The following table gathers calculated volume per atom and band gap on the k-point mesh for 13 crystals that contain strontium. The calculations were performed in VASP 6.6.1 at the PBE+U level. Zero stands for any gap under 0.1 eV.

```
crystal      structure  volume per atom (Å³)  gap on the k-point mesh (eV)
Sr3VRu2O9     P6_3/mmc                 12.48                          0.00
Sr3Ni2WO9        P-3m1                 12.43                          0.00
SrSmNi2O5         Pmma                 12.74                          0.00
Sr3FeRuO6         R-3c                 13.89                          0.00
BaSr2Mn6O12         P3                 12.24                          0.31
SrNdCoO4          Cmcm                 13.25                          0.93
Sr2VCo2F12         P-1                 13.60                          1.26
Sr2VCrO6         Fm-3m                 11.87                          1.26
Sr2SmFe3O8      P4/mmm                 13.06                          1.42
Sr5V3Fe2O14      P-3m1                 14.12                          1.56
KSrNiO3           Cmce                 16.18                          2.02
SrMnFeF7            C2                 13.97                          2.15
NaSrNiF6         P-31c                 15.04                          2.56
```

The extremes of volume per atom are found in KSrNiO3 (16.18 Å³) and Sr2VCrO6 (11.87 Å³). A larger volume per atom tends to accompany a larger band gap on the k-point mesh in this table. Compare Sr3FeRuO6 with Sr2VCrO6. With 13.89 Å³ against 11.87 Å³, Sr3FeRuO6 has a larger volume per atom, yet its band gap on the k-point mesh of 0.00 eV is smaller than the 1.26 eV of Sr2VCrO6. Consider Sr3FeRuO6 and SrMnFeF7. Their volumes per atom are nearly equal, 13.89 Å³ against 13.97 Å³, whereas their band gaps on the k-point mesh, 0.00 eV against 2.15 eV, are not.